Calculations with r2SCAN in VASP were carried out for 16 films that contain arsenic. The table lists the resulting ionisation energy and band gap.

\begin{tabular}{lrrrr}
\hline
crystal & crystal structure & film & ionisation energy (eV) & band gap (eV) \\
\hline
CsCd4As3(11-20) & R-3m & 11.2 Å & 4.02 & 0.211 \\
ZnSnAs2(110) & I-42d & 10.3 Å & 5.09 & 0.562 \\
In5Sb3As2(11-20) & R3m & 6.7 Å & 4.94 & 0.573 \\
Al3Ga3Sb2As3P(010) & Cm & 6.1 Å & 5.42 & 0.596 \\
GaAlAs2(100) & Pmn2\_1 & 6.0 Å & 5.47 & 0.622 \\
Al5As3P2(11-20) & R3m & 5.9 Å & 5.64 & 0.627 \\
AlGaIn4As6(010) & Cm & 18.9 Å & 5.07 & 0.895 \\
RbPb2AsBr2(11-20) & P-6m2 & 8.6 Å & 4.21 & 1.036 \\
AlGa3As2P2(010) & Cm & 9.8 Å & 5.47 & 1.179 \\
B3SbAs2(11-20) & P3m1 & 3.5 Å & 5.42 & 1.368 \\
AlInAs2(100) & Pmn2\_1 & 8.3 Å & 5.45 & 1.581 \\
AlIn2AsP2(010) & Cm & 8.2 Å & 5.52 & 1.715 \\
In2AsN(100) & Pmn2\_1 & 3.9 Å & 5.33 & 1.796 \\
AlGa2As3(11-20) & P3m1 & 4.0 Å & 5.62 & 2.022 \\
Al4As3P(010) & Cm & 9.9 Å & 5.78 & 2.037 \\
Al4AsP3(010) & Cm & 3.9 Å & 6.21 & 2.575 \\
\hline
\end{tabular}

The ionisation energy was highest for Al4AsP3(010) (6.21 eV) and lowest for CsCd4As3(11-20) (4.02 eV). As a rule, where the ionisation energy was higher, the band gap was larger too. Against the tendency, Al5As3P2(11-20) shows a higher ionisation energy than In2AsN(100) (5.64 eV vs. 5.33 eV), while its band gap is smaller (0.627 eV vs. 1.796 eV). The ionisation energy of GaAlAs2(100) (5.47 eV) was close to that of AlIn2AsP2(010) (5.52 eV), while the band gap differed markedly, at 0.622 eV and 1.715 eV.